### Substitution energy, distance to the site's neighbours and change in volume per atom of selenium-doped crystals

For 12 selenium-doped crystals, the substitution energy, distance to the site's neighbours and change in volume per atom were calculated with r2SCAN+D3(BJ) using VASP, and the results are collected in the table.

\begin{tabular}{lrrrrr}
\hline
crystal & crystal structure & defect & substitution energy (eV) & mean distance to neighbours (Å) & change in volume (\%) \\
\hline
ZrCl4 & P2/c & Se-doped, cell of 30 atoms & 2.9 & 2.517 & 1.099 \\
TaMoS4 & Pmmn & Se-doped, cell of 24 atoms & 0.5 & 2.565 & 1.001 \\
GeS2 & P4\_2/nmc & Se-doped, cell of 24 atoms & 0.3 & 2.353 & 0.982 \\
WS2 & P6\_3/mmc & Se-doped, cell of 24 atoms & 0.6 & 2.524 & 0.964 \\
WMo3S8 & Pmm2 & Se-doped, cell of 24 atoms & 0.5 & 2.519 & 0.955 \\
ZrMoS4 & P-6m2 & Se-doped, cell of 24 atoms & 0.2 & 2.567 & 0.954 \\
TiMoS4 & P-6m2 & Se-doped, cell of 24 atoms & 0.4 & 2.536 & 0.950 \\
GaS & P6\_3/mmc & Se-doped, cell of 32 atoms & 0.3 & 2.425 & 0.846 \\
WMo3Te8 & Pm & Se-doped, cell of 24 atoms & -0.6 & 2.525 & -0.791 \\
TiTe2 & CdI2 type & Se-doped, cell of 27 atoms & -0.7 & 2.547 & -0.798 \\
Mo2TeS3 & P3m1 & Se-doped, cell of 24 atoms & -1.0 & 2.514 & -1.058 \\
HfSiTe & P4/nmm & Se-doped, cell of 24 atoms & -0.9 & 2.749 & -1.480 \\
\hline
\end{tabular}

Across the table, the change in volume per atom was generally larger for crystals whose substitution energy was higher. Comparing Se-doped WMo3S8 with Se-doped GeS2 went against the tendency: the substitution energy of Se-doped WMo3S8 was higher (0.5 eV against 0.3 eV), yet its change in volume per atom was smaller (0.955 % against 0.982 %). A mean substitution energy of -0.8 eV was found for the 4 crystals that contain tellurium, and one of 0.7 eV for all others. The highest substitution energy in the table was found for Se-doped ZrCl4 (2.9 eV), the lowest substitution energy for Se-doped Mo2TeS3 (-1.0 eV). All defects were treated as neutral. Their energies were taken relative to the pure elements, with which the atoms were exchanged.